# Crystals of space group C2/m that contain carbon: density of states near the Fermi level and lattice parameter b

This brief collects calculated values of density of states near the Fermi level and lattice parameter b for 10 crystals of space group C2/m that contain carbon. All calculations were done with PBEsol in Quantum ESPRESSO.

```
crystal    DOS within 0.2 eV of the Fermi level (states/eV per atom)   b (Å)
TaNb4C5                                                        0.346  3.1424
ZrHfMo2C4                                                      0.323  3.1524
HfTiNb2C4                                                      0.316  3.1475
Si4C                                                           0.088  3.6025
Zr6Al2CO                                                       0.634  3.3698
Zr5C2N3                                                        0.275  4.5917
Hf2TiWC4                                                       0.302  3.1482
Cr2Mo2C3                                                       0.650  2.9914
Ti4CN3                                                         0.359  2.9869
Hf2VWC4                                                        0.359  3.1199
```

Crystals with a higher density of states near the Fermi level tend to have a smaller lattice parameter b. Compare Zr6Al2CO with TaNb4C5: the density of states near the Fermi level is 0.634 states/eV per atom for Zr6Al2CO and 0.346 states/eV per atom for TaNb4C5, so Zr6Al2CO has the higher density of states near the Fermi level. Its lattice parameter b, however, is larger, 3.3698 Å against 3.1424 Å. The density of states near the Fermi level ranges from 0.088 states/eV per atom for Si4C to 0.650 states/eV per atom for Cr2Mo2C3.

Whether every crystal here can be made is beyond what these calculations show. Some of them exist only on paper.